### Calculated density of states near the Fermi level and Fermi velocity of crystals of space group Fm-3m

The table lists the density of states near the Fermi level and Fermi velocity of 10 crystals of space group Fm-3m, as calculated with r2SCAN in GPAW 26.7.0. Before the values were calculated, the structures were relaxed with PBEsol. It should be kept in mind that the mean atomic mass is given by the formula alone.

| crystal | DOS within 0.2 eV of the Fermi level (states/eV per atom) | mean Fermi velocity (×10⁵ m/s) | mean atomic mass (u) |
|---|---|---|---|
| Ru3Si | 0.92 | 2.8 | 83 |
| Mn3Si | 0.43 | 3.0 | 48 |
| GaFe3 | 0.91 | 3.0 | 59 |
| Fe3Pb | 0.91 | 3.1 | 94 |
| Fe3Si | 0.67 | 4.2 | 49 |
| Cs3Rb | 0.99 | 4.7 | 121 |
| Ni3Si | 0.64 | 4.8 | 51 |
| Cu3Bi | 0.31 | 7.7 | 100 |
| Li3Ag | 0.34 | 8.2 | 32 |
| Cu3Si | 0.21 | 11.5 | 55 |

The lowest density of states near the Fermi level was calculated for Cu3Si and the highest for Cs3Rb, with values of 0.21 states/eV per atom and 0.99 states/eV per atom respectively. Where the Fermi velocity is higher, the density of states near the Fermi level is mostly lower. An exception is found in Cs3Rb and Mn3Si: the Fermi velocity of Cs3Rb is higher (4.7 ×10⁵ m/s against 3.0 ×10⁵ m/s), yet its density of states near the Fermi level is higher (0.99 states/eV per atom against 0.43 states/eV per atom). A mean density of states near the Fermi level of 0.83 states/eV per atom is found for the 3 crystals that contain iron, compared with 0.55 states/eV per atom for the rest.